## Results for films that contain barium: ionisation energy, band gap and electron affinity

For this table we calculated the ionisation energy, band gap and electron affinity of 9 films that contain barium, using PBEsol as implemented in GPAW. Structure relaxation was done in an earlier step, using PBE.

```
crystal          crystal structure    film  ionisation energy (eV)  band gap (eV)  electron affinity (eV)
BaO(110)                 rock salt   9.9 Å                     2.7            1.4                   1.248
Ba2TiO4(001)                I4/mmm  13.5 Å                     3.3            1.8                   1.475
Ba2SnO4(001)                I4/mmm   6.7 Å                     3.6            2.2                   1.406
BaCd2Sb2(10-11)              P-3m1   7.5 Å                     3.9            0.6                   3.272
Ba2PbO4(001)                I4/mmm  20.1 Å                     4.1            1.2                   2.851
Ba2S3(110)                  I4_1md   4.3 Å                     4.3            1.7                   2.630
BaAg2S2(10-11)               P-3m1  13.5 Å                     4.8            0.8                   3.971
BaCl2(110)                fluorite  15.5 Å                     6.2            4.8                   1.423
BaF2(111)                 fluorite  10.8 Å                     7.3            6.1                   1.145
```

If you sort by band gap, BaF2(111) comes out on top with 6.1 eV, while BaCd2Sb2(10-11) sits at the bottom with 0.6 eV. On the whole, band gap and electron affinity move in opposite directions here: a larger band gap usually comes with a smaller electron affinity. The trend does not hold for Ba2TiO4(001) and BaO(110). Ba2TiO4(001) has a larger band gap than BaO(110) (1.8 eV and 1.4 eV). Its electron affinity of 1.475 eV is still larger than the 1.248 eV of BaO(110).